## A comparison of work function and net spin moment per atom across single layers

This table collects calculated work function and net spin moment per atom for 8 single layers. The calculations were carried out in Quantum ESPRESSO with PBEsol.

| crystal | work function (eV) | net moment per atom (μB) |
|---|---|---|
| FeCoO4 | 7.435 | 0.50 |
| HfTiV2O8 | 6.115 | 0.17 |
| HfVO4 | 5.971 | 0.17 |
| CoF2 | 5.850 | 1.00 |
| VSbTe2Se2 | 5.037 | 0.18 |
| NiPd5Br2 | 5.032 | 0.34 |
| VSbTe4 | 4.965 | 0.17 |
| TiPO3 | 4.538 | 0.19 |

In this table there is no clear relationship between the net spin moment per atom and the work function. Taking the 4 crystals that contain vanadium on their own gives a mean net spin moment per atom of 0.17 μB, while the rest of the table averages 0.51 μB.